The table lists the elastic constant C12 and transverse speed of sound of 19 crystals that contain bismuth, calculated with PET-OMat-S in UPET.

```
crystal                structure  C12 (GPa)  transverse speed of sound (km/s)
GaIn2Bi3                   I-4m2       16.1                              1.49
NaBiPI                       R3m       19.1                              1.72
Al2InBi3                    P3m1       23.6                              1.69
LaNdBi2                     R-3m       26.6                              1.69
Mg3Bi                 Cu3Au type       28.0                              1.27
Al3Bi2As                    P3m1       28.1                              2.22
Ga4In4BiSb3As4               R3m       29.4                              2.14
Al3BiSbAs                   P3m1       30.0                              2.47
Ga3BiSbP                    P3m1       30.0                              2.14
Ca6SnBiN2                  Fm-3m       30.8                              3.18
Al3BiSbP                    P3m1       32.6                              2.53
TlBiO3          cubic perovskite       47.5                              2.30
MnCrBiP                     P3m1       50.9                              2.03
Bi2TeSe                     R-3m       53.3                              1.33
PdPt3Bi8                     R-3       54.0                              1.17
Pt4Bi7Sb                      R3       57.3                              1.35
SmInRh2Bi                   I4mm       61.4                              1.28
HfPdBi                      I4mm       85.8                              1.26
ScAl2BiO6                     R3      136.9                              3.78
```

Among these crystals, the transverse speed of sound was highest for ScAl2BiO6, with 3.78 km/s, and lowest for PdPt3Bi8, with 1.17 km/s. We found no systematic connection between the transverse speed of sound and the elastic constant C12 here.